The table below lists the mean nearest-neighbour distance, transverse speed of sound, Young's modulus and elastic constant C44 of 8 crystals of space group R-3, all calculated with PBEsol in the unnamed plane-wave code.

| crystal | mean nearest-neighbour distance (Å) | transverse speed of sound (km/s) | Young's modulus (GPa) | C44 (GPa) |
|---|---|---|---|---|
| MgGeSe3 | 2.565 | 2.1 | 57.5 | 18 |
| Ge | 2.481 | 2.7 | 107.1 | 45 |
| MgGeS3 | 2.411 | 3.1 | 88.2 | 29 |
| SnPb3O6 | 2.179 | 2.3 | 130.0 | 51 |
| Lu3GaO6 | 2.057 | 2.8 | 181.9 | 65 |
| Lu6AlGaO12 | 2.031 | 2.9 | 191.7 | 69 |
| Mg6TeSeO12 | 1.914 | 4.2 | 186.8 | 79 |
| MgGeO3 | 1.903 | 4.5 | 249.5 | 84 |

The transverse speed of sound ranges from 2.1 km/s for MgGeSe3 up to 4.5 km/s for MgGeO3. The mean nearest-neighbour distance and the transverse speed of sound tend to move in opposite directions: where the mean nearest-neighbour distance is larger, the transverse speed of sound is usually lower. A case that runs against it is MgGeS3, whose mean nearest-neighbour distance of 2.411 Å exceeds the 2.057 Å of Lu3GaO6, while its transverse speed of sound of 3.1 km/s is higher than the value for Lu3GaO6, 2.8 km/s. Taking the 4 crystals that contain magnesium as one group, we find a mean transverse speed of sound of 3.5 km/s, and for all other crystals 2.7 km/s.